Values of minimum direct gaps in crystals of two elements

For 9 crystals of two elements I have put together the minimum direct gaps below. None of these numbers are measured. They come from mTASK calculations run in VASP. The structures were not relaxed with the same method. That step had been done with HSE06 beforehand. The mean atomic mass column did not need any calculation, since it comes straight from the chemical formula.

```
crystal             minimum direct gap (eV)  mean atomic mass (u)
LiO (P4_2/mnm)                         5.98                  11.5
SiC (P6_3mc)                           4.27                  20.0
ZnO (wurtzite)                         2.13                  40.7
GaN (zinc blende)                      2.64                  41.9
YN (rock salt)                         1.67                  51.5
WO3 (P6/mmm)                           2.18                  58.0
BeTe (zinc blende)                     5.03                  68.3
SiSn (P-3m1)                           1.04                  73.4
GeTe (R3m)                             0.98                 100.1
```

There is a tendency for a larger minimum direct gap to go with a lower mean atomic mass. It is a tendency, not a strict rule. An example that does not fit is BeTe, whose minimum direct gap of 5.03 eV is larger than the 2.13 eV of ZnO, while its mean atomic mass, at 68.3 u, is higher than the 40.7 u of ZnO. The minimum direct gap ranges from 0.98 eV for GeTe up to 5.98 eV for LiO.